Calculated surface energy and mean nearest-neighbour distance of films with (110) faces that contain nickel

We report the calculated surface energy and mean nearest-neighbour distance of 11 films with (110) faces that contain nickel. All values come from EAM runs in LAMMPS.

| crystal | crystal structure | film | surface energy (J/m²) | mean nearest-neighbour distance (Å) |
|---|---|---|---|---|
| Fe2CoNi(110) | Pmmm | 6.2 Å | 1.591 | 2.4846 |
| FeNi2(110) | I4/mmm | 7.1 Å | 1.763 | 2.4878 |
| CoNiPd(110) | I4mm | 9.2 Å | 1.768 | 2.5022 |
| Fe4Ni(110) | I4/m | 4.5 Å | 1.783 | 2.4406 |
| AlNi(110) | CsCl type | 12.0 Å | 1.887 | 2.4424 |
| FeNi(110) | P4/mmm | 14.0 Å | 1.903 | 2.4292 |
| NiCu2Pt(110) | Pmm2 | 8.5 Å | 2.109 | 2.5033 |
| FeNi2Pt(110) | Pmmm | 6.2 Å | 2.192 | 2.4759 |
| NiCu3(110) | Pmmm | 4.1 Å | 2.257 | 2.5018 |
| ZrNi(110) | Cmcm | 9.3 Å | 2.369 | 2.5881 |
| Ni2Pt(110) | I4/mmm | 7.5 Å | 2.369 | 2.4825 |

No consistent trend connects the mean nearest-neighbour distance with the surface energy here. Averaged over the 3 crystals that contain platinum, the surface energy is 2.223 J/m². The remaining crystals average 1.915 J/m².